This table gives 11 point defects in crystals that contain hafnium and their distance to the site's neighbours and change in volume per atom. All values come from PET-OMAD-S calculations run in UPET.

```
crystal	crystal structure	defect	mean distance to neighbours (Å)	change in volume (%)
HfTiMo2Si4	Pmm2	6.25% Ge	2.85	0.430
HfTiSi2Ge2	F222	25% Sc	2.84	1.630
HfTi3Si4	Pm	Zr-doped, cell of 32 atoms	2.69	0.247
ZrHf5CN5	Cm	P-doped, cell of 48 atoms	2.43	1.921
Zr5HfN6	C2/m	16.7% F	2.43	2.575
Hf2VC3	P2/m	25% Sc	2.33	-0.282
HfTa4C5	R-3m	N-doped, cell of 40 atoms	2.28	-0.210
HfTiCN	P4mm	25% Zr	2.24	0.487
ZrHfCN	P3m1	25% W	2.21	-2.837
HfMoN2	P-6m2	25% V	2.12	-1.615
HfO2	P4_2/nmc	25% Si, +3% biaxial strain in the (001) plane	1.69	-2.123
```

The smallest distance to the site's neighbours is found for HfO2 with 25% Si, with 1.69 Å. The largest is found for HfTiMo2Si4 with 6.25% Ge, with 2.85 Å. Crystals with a larger change in volume per atom mostly have a larger distance to the site's neighbours as well. The tendency does not hold for Zr5HfN6 with 16.7% F and HfTiMo2Si4 with 6.25% Ge. The change in volume per atom of Zr5HfN6 with 16.7% F is larger: 2.575 % against 0.430 %. But its distance to the site's neighbours is smaller: 2.43 Å against 2.85 Å. Averaged over the 3 crystals that contain silicon, the distance to the site's neighbours is 2.79 Å. Averaged over the others, it is 2.22 Å.